### A table of minimum optical phonon frequency and lattice parameter a for crystals of space group P3m1 that contain nitrogen

Here we look at 7 crystals of space group P3m1 that contain nitrogen. For each one, PBE+D3 calculations in CP2K gave the minimum optical phonon frequency and lattice parameter a shown in the table.

| crystal | min. optical phonon at Γ (cm⁻¹) | a (Å) |
|---|---|---|
| ZnGeN2 | 115.9 | 3.2070 |
| Ga2InSbN2 | 33.3 | 3.2144 |
| AlIn2AsN2 | 34.0 | 3.2246 |
| GaAlN2 | 199.3 | 3.1593 |
| ZnSnN2 | 84.4 | 3.4228 |
| AlIn3As3N | 30.5 | 4.0754 |
| ZnSiN2 | 156.5 | 3.0528 |

In most cases a crystal with a larger lattice parameter a than another has a lower minimum optical phonon frequency. An exception is ZnSnN2: its lattice parameter a is larger than that of Ga2InSbN2 (3.4228 Å against 3.2144 Å), yet its minimum optical phonon frequency is higher (84.4 cm⁻¹ against 33.3 cm⁻¹).